### Crystals that contain nitrogen: density, refractive index, mean nearest-neighbour distance and maximum zone-centre phonon frequency without LO shift

Using Quantum ESPRESSO with PBE, we calculated the density, refractive index, mean nearest-neighbour distance and maximum zone-centre phonon frequency without LO shift for 7 crystals that contain nitrogen. The table shows what came out.

| crystal | structure | density (g/cm³) | long-wavelength refractive index | mean nearest-neighbour distance (Å) | max. phonon at Γ, no LO shift (cm⁻¹) |
|---|---|---|---|---|---|
| AgNO3 | R-3c | 4.040 | 1.883 | 1.516 | 1265.8 |
| WN2 | P6_3/mmc | 12.124 | 3.747 | 1.638 | 1087.7 |
| AlBN2 | P-4m2 | 3.336 | 2.197 | 1.702 | 923.9 |
| Ge3N4 | P6_3/m | 5.108 | 2.282 | 1.853 | 867.7 |
| Ge3N4 | I-43d | 5.594 | 2.425 | 1.865 | 812.8 |
| GaN | zinc blende | 5.895 | 2.482 | 1.971 | 518.0 |
| Sc2GaN3 | Immm | 5.085 | 3.125 | 2.190 | 575.0 |

On the whole, the refractive index goes up with the density: where the density is higher, the refractive index tends to be higher too. Not every pair fits. Ge3N4 (I-43d) has a density of 5.594 g/cm³ and Sc2GaN3 one of 5.085 g/cm³, so the density of Ge3N4 (I-43d) is higher, but the refractive index of Ge3N4 (I-43d) is lower: 2.425, compared with 3.125 for Sc2GaN3.